### Calculated density, volume per atom and lattice parameter b for crystals of space group P2/m that contain platinum

For this comparison I took 6 crystals of space group P2/m that contain platinum and calculated their density, volume per atom and lattice parameter b with LAK, using VASP. Unlike the other values, the mean atomic mass comes straight from the chemical formula.

```
crystal      density (g/cm³)  volume per atom (Å³)  b (Å)  mean atomic mass (u)
Al3Pt                    6.8                16.875   4.52                 69.01
Nb12AlAgPt2              9.2                18.424   5.27                102.49
AlAgPt2Mo12             10.8                16.129   5.06                104.78
Ta12AlAgPt2             15.5                18.025   5.23                168.53
AlAgPt2W12              17.8                15.926   5.03                170.69
PtIr3                   20.8                15.372   4.80                192.94
```

Nb12AlAgPt2 has the largest lattice parameter b here (5.27 Å), while Al3Pt sits at the other end with 4.52 Å. Crystals with a larger lattice parameter b mostly turn out to have a larger volume per atom as well. The rule does not hold for AlAgPt2W12 compared with Al3Pt. Its lattice parameter b is larger (5.03 Å versus 4.52 Å), but its volume per atom is smaller (15.926 Å³ versus 16.875 Å³). Whether each of these crystals can be made is not something these calculations reveal, and some of them are known only on paper.